## Table of maximum atomic spin moments for crystals that contain sulfur

The table below lists the maximum atomic spin moments of 6 crystals that contain sulfur, calculated with PBE in SIESTA 5.4.2. Before these calculations, all structures had been relaxed with rev-vdW-DF2. Unlike the other columns, the mean atomic mass requires no calculation, as it is fixed by the formula.

| crystal | max. spin moment of an atom (μB) | mean atomic mass (u) |
|---|---|---|
| CoC2S2N2 (C2/m) | 0.8 | 25.01 |
| VSnSe2S2 (P3m1) | 1.3 | 65.29 |
| TiMo3Te3S5 (P3m1) | 0.2 | 73.23 |
| VWSe2S2 (P3m1) | 0.9 | 76.14 |
| MnWSe2S2 (P3m1) | 1.5 | 76.81 |
| ReSnSe2S2 (P3m1) | 0.8 | 87.83 |

The maximum atomic spin moment ranges from 0.2 μB for TiMo3Te3S5 to 1.5 μB for MnWSe2S2. In this table, the maximum atomic spin moment and the mean atomic mass show no clear relationship.